### Crystals of four elements: formation energy and density

We calculate the formation energy and density of 9 crystals of four elements with r2SCAN in GPAW, and the following table reports the results.

| crystal | structure | formation energy (eV/atom) | density (g/cm³) |
|---|---|---|---|
| YMg2PC | P4mm | -0.6235 | 3.268 |
| Mg2SnSe2S | I4mm | -1.0642 | 4.434 |
| Cd2Ge2AsP3 | C2 | -0.1661 | 4.830 |
| MgCu2GeSe4 | I-42m | -0.5847 | 4.937 |
| AlGaIn2Se4 | I222 | -0.4250 | 5.115 |
| InAgTeS | I2_12_12_1 | -0.4555 | 5.497 |
| Cu2HgSnSe4 | I-42m | -0.3419 | 6.380 |
| CdAu2GeTe4 | I-42m | -0.1608 | 7.176 |
| YRe2GeC | Cmcm | -0.4001 | 11.348 |

CdAu2GeTe4 shows the highest formation energy in the table (-0.1608 eV/atom), while Mg2SnSe2S shows the lowest (-1.0642 eV/atom). On the whole, the formation energy grows with the density, although the trend admits exceptions. One exception concerns InAgTeS and Cd2Ge2AsP3: InAgTeS has the higher density, 5.497 g/cm³ compared with 4.830 g/cm³, but its formation energy, -0.4555 eV/atom, is lower than the -0.1661 eV/atom of Cd2Ge2AsP3.